**Table: ionisation energy and surface energy of films that contain nitrogen**

For 16 films that contain nitrogen, we calculated the ionisation energy and surface energy with PBEsol, using Quantum ESPRESSO. The results are collected in the following table.

```
crystal          crystal structure    film  ionisation energy (eV)  surface energy (J/m²)
AlBN2(010)                  Pmc2_1  20.1 Å                     5.3                   2.96
Al3InN4(010)                    Cm   8.0 Å                     5.5                   1.96
Y3AlN4(11-20)                 R-3m   6.7 Å                     3.1                   1.86
AlIn2N3(100)                Cmc2_1   5.1 Å                     4.9                   1.69
NbVN2(11-20)                  P3m1   6.1 Å                     4.2                   1.66
GaInN2(010)                     Cm  15.1 Å                     5.5                   1.57
InAlN2(11-20)                 P3m1   6.6 Å                     5.5                   1.53
MgGeN2(11-20)                  R3m   4.8 Å                     5.2                   1.42
ScInN2(110)                 P4/mmm  11.4 Å                     3.9                   1.05
Sc2GaInN4(110)              P4/mmm   9.0 Å                     4.1                   1.01
AlB2PN2(100)                  Imm2   6.7 Å                     4.2                   0.88
SrZnNF(100)                 P4/nmm   5.5 Å                     3.6                   0.83
TaNO(100)                     C2/m   6.2 Å                     7.4                   0.79
Al2In2AsN3(010)                 Cm   3.5 Å                     5.4                   0.61
Sr3AlN3(0001)               P6_3/m  10.7 Å                     3.4                   0.58
NaNO2(100)                    Imm2   7.1 Å                     5.5                   0.18
```

Of all crystals here, NaNO2(100) comes out with the lowest surface energy, 0.18 J/m². At the other end is AlBN2(010), with 2.96 J/m². Knowing the ionisation energy of a crystal here does not tell you much about its surface energy. Compare Al3InN4(010) and Al2In2AsN3(010): with an ionisation energy of 5.5 eV and 5.4 eV, they are very close, yet the surface energy is 1.96 J/m² for one and 0.61 J/m² for the other.